The table below lists the change in volume per atom and distance to the site's neighbours of 11 chlorine-doped crystals, calculated with CHGNet 0.3.0+D3(BJ) in the chgnet package.

| crystal | crystal structure | defect | change in volume (%) | mean distance to neighbours (Å) |
|---|---|---|---|---|
| Cd2HgSeS2 | P3m1 | Cl-doped, cell of 36 atoms | 0.87 | 2.79 |
| HfSnSe4 | P-3m1 | Cl-doped, cell of 24 atoms | 0.13 | 2.83 |
| ZrHfSeS3 | P3m1 | Cl-doped, cell of 24 atoms | 0.02 | 2.65 |
| Zn2SeS | P-4m2 | Cl-doped, +2% biaxial strain in the (001) plane, cell of 32 atoms | 0.08 | 2.52 |
| HfSO | P2_13 | Cl-doped, cell of 24 atoms | 4.80 | 2.44 |
| ZrHfSe2S2 | P3m1 | Cl-doped, cell of 24 atoms | 0.07 | 2.64 |
| Sn4Se5S3 | Cm | Cl-doped, cell of 24 atoms | 1.08 | 2.75 |
| TiSnS4 | P-3m1 | Cl-doped, cell of 24 atoms | 0.67 | 2.52 |
| Sn3Se4S2 | P-3m1 | Cl-doped, cell of 36 atoms | 0.65 | 2.73 |
| Mo2SeS3 | P-3m1 | Cl-doped, cell of 36 atoms | -0.04 | 2.51 |
| Hg6TeSe3S2 | P3m1 | Cl-doped, cell of 48 atoms | 0.40 | 2.82 |

The largest change in volume per atom in the table was found for Cl-doped HfSO, at 4.80 %. The smallest change in volume per atom was that of Cl-doped Mo2SeS3, at -0.04 %. No clear trend linked the change in volume per atom to the distance to the site's neighbours in this set of crystals.